For 21 crystals that contain zinc, elastic constant C44 and formation energy were calculated with PET-OMat-S using UPET 0.3.1 and are tabulated below.

```json
[
  {"crystal": "ZnSi2GeP4", "structure": "I-4", "C44 (GPa)": 12.93, "formation energy (eV/atom)": -0.0722},
  {"crystal": "Mg6Zn2AlN", "structure": "P4/mmm", "C44 (GPa)": 1.40, "formation energy (eV/atom)": 0.1817},
  {"crystal": "Zn5HgSe2S4", "structure": "P3m1", "C44 (GPa)": 24.55, "formation energy (eV/atom)": -0.6524},
  {"crystal": "ZnCd2HgS4", "structure": "P3m1", "C44 (GPa)": 16.74, "formation energy (eV/atom)": -0.5333},
  {"crystal": "ZnSiN2", "structure": "R-3m", "C44 (GPa)": 24.08, "formation energy (eV/atom)": -0.3708},
  {"crystal": "ZnCd7Se8", "structure": "P3m1", "C44 (GPa)": 14.38, "formation energy (eV/atom)": -0.6244},
  {"crystal": "Zn2NiHg", "structure": "P4/mmm", "C44 (GPa)": 2.92, "formation energy (eV/atom)": -0.0295},
  {"crystal": "Mn2ZnCu", "structure": "P4/mmm", "C44 (GPa)": 86.95, "formation energy (eV/atom)": 0.1126},
  {"crystal": "ZnHg2Te2S", "structure": "P3m1", "C44 (GPa)": 13.79, "formation energy (eV/atom)": -0.2097},
  {"crystal": "SrHfZn6Ge3", "structure": "P-6", "C44 (GPa)": 34.84, "formation energy (eV/atom)": -0.2159},
  {"crystal": "ZnSnN2", "structure": "P3m1", "C44 (GPa)": 50.67, "formation energy (eV/atom)": 0.0840},
  {"crystal": "LaZn", "structure": "CsCl type", "C44 (GPa)": 32.79, "formation energy (eV/atom)": -0.3267},
  {"crystal": "ZnCuP", "structure": "half-Heusler", "C44 (GPa)": 50.40, "formation energy (eV/atom)": -0.0811},
  {"crystal": "Sr2Zn5Ag5", "structure": "P6mm", "C44 (GPa)": 23.94, "formation energy (eV/atom)": -0.2241},
  {"crystal": "ZnNi2Ge", "structure": "Heusler", "C44 (GPa)": 65.32, "formation energy (eV/atom)": -0.2318},
  {"crystal": "ZnCo", "structure": "NiAs type", "C44 (GPa)": 48.89, "formation energy (eV/atom)": 0.0391},
  {"crystal": "Zn3Te2S", "structure": "P3m1", "C44 (GPa)": 20.77, "formation energy (eV/atom)": -0.5278},
  {"crystal": "Sr2Zn5Cd5", "structure": "P-6m2", "C44 (GPa)": 20.19, "formation energy (eV/atom)": -0.1748},
  {"crystal": "Mn3ZnTe4", "structure": "P-43m", "C44 (GPa)": 18.81, "formation energy (eV/atom)": -0.1861},
  {"crystal": "Mg2ZnAs2", "structure": "P-4m2", "C44 (GPa)": 39.19, "formation energy (eV/atom)": -0.4048},
  {"crystal": "ZnAlPS", "structure": "R3m", "C44 (GPa)": 37.01, "formation energy (eV/atom)": -0.7322}
]
```

Across the table, formation energy and elastic constant C44 vary without a clear relation. The formation energy ranges from -0.7322 eV/atom for ZnAlPS to 0.1817 eV/atom for Mg6Zn2AlN. For the 5 crystals that contain sulfur, the formation energy averages -0.5311 eV/atom. The remaining crystals average -0.1578 eV/atom.

Whether all of these crystals can be made does not follow from the calculations. Some are known only on paper.